### Sheets that contain antimony compared by band gap and energy above the bulk

For a first look at sheets that contain antimony, the table shows the band gap and energy above the bulk of 14 of them, as calculated with LDA in SIESTA.

```
crystal              form  band gap (eV)  energy above the bulk (J/m²)
BiSbTeSe2    single layer           0.87                          0.42
ScGe2SbSe5       2 layers           0.00                          0.48
Sb2Te2Se         3 layers           0.35                          0.42
SnSb2Te2Se2  single layer           0.35                          0.40
TaSbSe4      single layer           0.00                          0.36
ScSbTe2Se        3 layers           0.00                          0.70
BiSbTe3          3 layers           0.33                          0.37
ScSbTe2S     single layer           0.83                          0.53
Sb2TeSe2     single layer           0.72                          0.37
Sb4Te5Se     single layer           0.61                          0.35
Sb2TeSeS         2 layers           0.33                          0.47
Sb2Te3           3 layers           0.27                          0.41
GaSbTeSe2        2 layers           0.00                          0.37
Bi2Sb2Te5Se      2 layers           0.37                          0.38
```

The energy above the bulk does not follow the band gap in any clear way for these crystals.